Elastic constant C44, maximum zone-centre phonon frequency without LO shift and elastic constant C33 for crystals that contain cadmium

The table lists the elastic constant C44, maximum zone-centre phonon frequency without LO shift and elastic constant C33 of 11 crystals that contain cadmium, calculated with PET-OMAD-S in UPET.

<table>
<tr><th>crystal</th><th>C44 (GPa)</th><th>max. phonon at Γ, no LO shift (cm⁻¹)</th><th>C33 (GPa)</th></tr>
<tr><td>CdGeN2 (P3m1)</td><td>41.79</td><td>839</td><td>315.6</td></tr>
<tr><td>LiCdPt6 (P4/mmm)</td><td>94.69</td><td>391</td><td>260.1</td></tr>
<tr><td>Ti2Cd (I4/mmm)</td><td>64.36</td><td>286</td><td>156.3</td></tr>
<tr><td>Li4Al2CdPd (R3m)</td><td>24.37</td><td>409</td><td>119.6</td></tr>
<tr><td>Zn2Cd4TeS5 (P3m1)</td><td>15.62</td><td>323</td><td>100.9</td></tr>
<tr><td>Mg2CdAsP (P3m1)</td><td>26.09</td><td>298</td><td>93.3</td></tr>
<tr><td>ZnCd3Te4 (P3m1)</td><td>13.49</td><td>181</td><td>77.2</td></tr>
<tr><td>Cd7Se2S5 (I-4m2)</td><td>22.75</td><td>280</td><td>68.5</td></tr>
<tr><td>CdPbTe2 (R-3m)</td><td>24.19</td><td>123</td><td>65.0</td></tr>
<tr><td>Sr2CdHg4Sn (R-3m)</td><td>8.10</td><td>125</td><td>64.6</td></tr>
<tr><td>Sr2AlCdHg4 (R-3m)</td><td>6.04</td><td>136</td><td>56.8</td></tr>
</table>

Range of the elastic constant C44: from 6.04 GPa for Sr2AlCdHg4 to 94.69 GPa for LiCdPt6. Where the elastic constant C33 is higher, the elastic constant C44 is usually higher too. Zn2Cd4TeS5 has a higher elastic constant C33 than CdPbTe2 (100.9 GPa against 65.0 GPa). Its elastic constant C44 is nevertheless lower: 15.62 GPa against 24.19 GPa.